**Calculated formation energy and maximum zone-centre phonon frequency without LO shift for crystals that contain aluminium**

For 10 crystals that contain aluminium, the formation energy and maximum zone-centre phonon frequency without LO shift were calculated with LDA in CP2K 2026.2 and collected in the table below.

| crystal | formation energy (eV/atom) | max. phonon at Γ, no LO shift (cm⁻¹) |
|---|---|---|
| Al3BiO6 (R3) | -2.70 | 747.8 |
| GaAl3N4 (P-43m) | -1.53 | 716.5 |
| Al4As3P (P-43m) | -0.53 | 403.2 |
| AlAs (zinc blende) | -0.50 | 362.5 |
| Al2GaInP4 (P-4m2) | -0.47 | 460.3 |
| AlGa2SbP2 (Imm2) | -0.31 | 413.6 |
| Al2InSbAs2 (Imm2) | -0.30 | 351.1 |
| AlCuTe2 (P3m1) | -0.24 | 352.5 |
| AlGe2SbTe5 (P3m1) | -0.17 | 274.2 |
| AlGa2InSb4 (R3m) | -0.13 | 324.2 |

The crystals with the higher formation energy generally had the lower maximum zone-centre phonon frequency without LO shift. Not every crystal followed this tendency. Al2GaInP4, with a formation energy of -0.47 eV/atom, had a higher formation energy than Al4As3P (-0.53 eV/atom), yet its maximum zone-centre phonon frequency without LO shift of 460.3 cm⁻¹ was higher than the 403.2 cm⁻¹ of Al4As3P. Of the crystals listed, AlGa2InSb4 had the highest formation energy, -0.13 eV/atom, and Al3BiO6 had the lowest formation energy, -2.70 eV/atom. Averaged over the 4 crystals that contain antimony, the formation energy was -0.23 eV/atom, and over the rest -0.99 eV/atom.